PBE calculations in GPAW 26.7.0 give the formation energy and effective electron mass shown below for 18 crystals of space group Cm.

```
crystal         formation energy (eV/atom)  electron mass (mₑ)
Y2SiGeO7                             -2.88               0.487
HfSi2GeO8                            -2.38               0.524
MgZnCdO3                             -1.67               0.182
Al4As3F3                             -1.52               0.194
Zn3CdO4                              -1.29               0.083
Rb2Sn4Br5Cl5                         -1.23               0.577
Mg3ZnCd2Se3S3                        -0.99               0.166
Li4SiGeSe6                           -0.83               0.685
MgZnH3F                              -0.69               0.484
Li2CuTeS3I                           -0.59               0.396
Zn5Te3Se2                            -0.55               0.082
MgSn2Pb2Te2Se3                       -0.52               0.239
AlGa4As5                             -0.37               0.029
In4Te2SeS                            -0.35               0.811
Bi3SbTe5Se                           -0.22               0.134
Ge6Sn3Te3Se2S4                       -0.22               0.213
Ge2SnTe2S                            -0.19               0.235
AlGaB4As6                             0.02               0.348
```

In4Te2SeS shows the largest effective electron mass here (0.811 mₑ), while AlGa4As5 shows the smallest (0.029 mₑ). No clear link between the formation energy and the effective electron mass appears here. For the 3 entries that contain silicon, the mean effective electron mass comes to 0.565 mₑ, compared with 0.278 mₑ for the rest.